### The band gaps of crystals that contain aluminium

Calculations with PBE0@PBE in GPAW 26.7.0 supplied the band gaps for the 9 crystals that contain aluminium listed here. Relaxation of the crystal structures preceded these calculations and was carried out with r2SCAN. The mean atomic mass in the table is not a result of the calculations. It follows directly from the chemical formula.

```
crystal,structure,mean atomic mass (u),band gap (eV)
AlB5N6,P3m1,13.8,5.500
MgAl2C2,P-3m1,20.5,3.105
Al2GaN3,C222,27.6,5.217
CaAl2SnO6,R32,30.9,3.412
YAlO3,cubic perovskite,32.8,5.411
TaAl2BiO8,P2,47.7,3.941
Al3SbAs2,C222,58.8,2.121
AlIn3As2P2,Cmm2,72.9,2.042
AlInAs2,Pmn2_1,72.9,2.041
```

Crystals with a higher mean atomic mass tend, on the whole, to have a smaller band gap. The tendency does not hold everywhere. For YAlO3, the mean atomic mass is 32.8 u, above the 20.5 u of MgAl2C2, but the band gap of YAlO3, 5.411 eV, is larger than that of MgAl2C2, 3.105 eV.